Films with (001) faces: ionisation energy, band gap and electron affinity

Below are ionisation energy, band gap and electron affinity of 11 films with (001) faces. All values were calculated with HSE06 using VASP 6.6.1. Structures were relaxed beforehand with PBEsol.

| crystal | crystal structure | film | ionisation energy (eV) | band gap (eV) | electron affinity (eV) |
|---|---|---|---|---|---|
| CsI(001) | rock salt | 7.6 Å | 6.16 | 4.914 | 1.24 |
| PbF2(001) | – | 8 Å, Pb at the surface | 7.36 | 5.688 | 1.67 |
| LiAlO2(001) | P4_12_12 | 11.0 Å | 7.51 | 5.498 | 2.01 |
| NaAgCl2(001) | – | 11 Å, Na at the surface | 5.65 | 3.272 | 2.38 |
| HfO2(001) | P2_1/c | 10.3 Å | 8.16 | 5.321 | 2.84 |
| Si(001) | diamond | 13.6 Å, H-capped | 5.32 | 1.665 | 3.66 |
| NaAsBrF5(001) | – | 8 Å, Br at the surface | 8.45 | 4.499 | 3.95 |
| Ag2Te(001) | P2_1/c | 11.4 Å | 4.41 | 0.363 | 4.04 |
| TiO2(001) | P2_1/c | 12.3 Å | 8.60 | 4.215 | 4.38 |
| ScAlInN3(001) | – | 10 Å, Al at the surface | 5.46 | 0.975 | 4.49 |
| CdS(001) | rock salt | 8.1 Å | 5.55 | 0.866 | 4.69 |

Where the electron affinity is larger, the band gap is usually smaller. The trend breaks for LiAlO2(001) and CsI(001). Although the electron affinity of LiAlO2(001) is larger, at 2.01 eV against 1.24 eV, its band gap of 5.498 eV is larger than the 4.914 eV of CsI(001). Another case is NaAsBrF5(001) against NaAgCl2(001). The electron affinity is 3.95 eV for NaAsBrF5(001) and 2.38 eV for NaAgCl2(001), so NaAsBrF5(001) has the larger electron affinity. Its band gap, however, is larger, at 4.499 eV compared with 3.272 eV for NaAgCl2(001).